# Crystals of the CsCl type, calculated mean nearest-neighbour distance and Fermi velocity

Listed here are 9 crystals of the CsCl type with their mean nearest-neighbour distance and Fermi velocity. I obtained every value from PBEsol+SOC calculations run in VASP 6.6.1.

```
crystal,mean nearest-neighbour distance (Å),mean Fermi velocity (×10⁵ m/s)
BeAu,2.5316,12.78
LiIn,2.8903,12.05
InPd,2.8121,10.00
VMo,2.6304,6.88
TiRu,2.6364,6.87
HfRu,2.7731,6.71
VW,2.6371,5.79
ScRu,2.7445,5.13
VRe,2.6044,5.05
```

The mean nearest-neighbour distance and the Fermi velocity do not follow each other in any clear way here.